# Calculated distance to the site's neighbours, change in volume per atom and density of states near the Fermi level for point defects in crystals that contain platinum

Below are 19 point defects in crystals that contain platinum. For each one, the table gives distance to the site's neighbours, change in volume per atom and density of states near the Fermi level. The values come from HSE06 calculations in the unnamed plane-wave code.

```
crystal        crystal structure                      defect  mean distance to neighbours (Å)  change in volume (%)  DOS within 0.4 eV of the Fermi level (states/eV per atom)
Pt                           fcc  Be-doped, cell of 36 atoms                             2.70                 -0.92                                                       1.05
CuPt7                      Fm-3m  Zn-doped, cell of 32 atoms                             2.76                  0.28                                                       0.84
InPt7                      Fm-3m  Sn-doped, cell of 32 atoms                             2.80                  0.14                                                       0.80
Nb3Pt                      Pm-3n  Cu-doped, cell of 32 atoms                             2.83                 -0.43                                                       0.79
V3Pt                       Pm-3n                    4.17% Hf                             2.85                  1.96                                                       0.74
VPt3                      I4/mmm                    6.67% Au                             2.79                  0.96                                                       0.58
AgPt3                 Cu3Au type                    8.33% Ga                             2.78                 -0.07                                                       0.55
MnPt3                 Cu3Au type  Pd-doped, cell of 32 atoms                             2.77                  0.01                                                       0.49
Ti2Al2Cu2PtIr              P-4m2  Si-doped, cell of 32 atoms                             2.61                 -0.50                                                       0.39
LaGa2PtIr                   Cmme  Zn-doped, cell of 30 atoms                             2.54                  0.20                                                       0.37
MgPt5P                    P4/mmm  Ag-doped, cell of 28 atoms                             2.83                  0.67                                                       0.36
CoPtO2                      R-3m  Sb-doped, cell of 28 atoms                             1.99                  5.23                                                       0.33
Al2Pt               antifluorite                    12.5% Zn                             2.61                  0.35                                                       0.32
AgPtBi2                    P-3m1  Mg-doped, cell of 36 atoms                             2.87                 -1.02                                                       0.30
PtSi                        Pnma                    12.5% Zr                             2.76                  3.26                                                       0.28
Cu3Pt                 Cu3Au type  Pd-doped, cell of 32 atoms                             2.63                  0.05                                                       0.27
Zr2PtIr3Si4                P-4m2  Hf-doped, cell of 30 atoms                             3.10                 -0.12                                                       0.27
AlPt                       P2_13  Ga-doped, cell of 32 atoms                             2.74                  1.01                                                       0.16
Pt2Si                      P-62m                    8.33% Ni                             2.71                 -1.50                                                       0.15
```

The largest distance to the site's neighbours in the table belongs to Hf-doped Zr2PtIr3Si4. The smallest belongs to Sb-doped CoPtO2. Density of states near the Fermi level does not tell us much about distance to the site's neighbours here. There is no clear pattern.